# Calculated density and volume per atom of crystals of three elements

Calculations with PBE in VASP 6.6.1 gave the density and volume per atom shown below for 6 crystals of three elements. Mean atomic mass is derived from the formula, not from the calculations.

| crystal | mean atomic mass (u) | density (g/cm³) | volume per atom (Å³) |
|---|---|---|---|
| Nb2WS2 (P-6m2) | 86.75 | 6.446 | 22.4 |
| Zr3SiO (R-3m) | 63.55 | 6.215 | 17.0 |
| Ga2SnO2 (R-3m) | 58.03 | 5.206 | 18.5 |
| Mg3TiCu4 (P4/mmm) | 46.87 | 5.012 | 15.5 |
| Mg2Zn3S5 (I-4m2) | 40.51 | 3.155 | 21.3 |
| Na2SrO2 (P-3m1) | 33.12 | 3.514 | 15.7 |

As a rule, the density is higher for the crystals whose mean atomic mass is higher. The tendency does not hold for Mg2Zn3S5 and Na2SrO2. Although Mg2Zn3S5 has the higher mean atomic mass, 40.51 u against 33.12 u, its density of 3.155 g/cm³ is lower than the 3.514 g/cm³ of Na2SrO2. The heavier atoms of Mg2Zn3S5 would raise its density. Its volume per atom of 21.3 Å³, against 15.7 Å³ for Na2SrO2, lowers it by more. Density being mean atomic mass divided by volume per atom, Mg2Zn3S5 ends up the less dense crystal. The density is highest for Nb2WS2, at 6.446 g/cm³, and lowest for Mg2Zn3S5, at 3.155 g/cm³.